# Calculated change in volume per atom, distance to the site's neighbours and density of states near the Fermi level of point defects in crystals that contain silver

Each of the 6 point defects in crystals that contain silver in the table was calculated with LDA in CP2K, and the rows give the resulting change in volume per atom, distance to the site's neighbours and density of states near the Fermi level.

```
crystal,crystal structure,defect,change in volume (%),mean distance to neighbours (Å),DOS within 0.4 eV of the Fermi level (states/eV per atom)
AgSnSe2,R-3m,14.3% Ti,-1.2,2.5960,0.286
In3Ag7,P3m1,16.7% Sn,0.5,2.9889,0.303
Ag12Sn3Sb,Pmm2,4.17% Mg,0.6,2.9503,0.245
CuAg,P4/nmm,25% Cd,7.3,2.7388,0.270
In4CuAg,I422,25% Ge,-4.2,3.1936,0.322
Ag2F,CdI2 type,11.1% C,-0.1,2.2594,0.237
```

Crystals with a larger distance to the site's neighbours tend to have a higher density of states near the Fermi level as well. Ag12Sn3Sb with 4.17% Mg and AgSnSe2 with 14.3% Ti go against this tendency: Ag12Sn3Sb with 4.17% Mg has the larger distance to the site's neighbours (2.9503 Å against 2.5960 Å), yet its density of states near the Fermi level is lower, 0.245 states/eV per atom against 0.286 states/eV per atom. The highest density of states near the Fermi level in this set belongs to In4CuAg with 25% Ge (0.322 states/eV per atom) and the lowest to Ag2F with 11.1% C (0.237 states/eV per atom).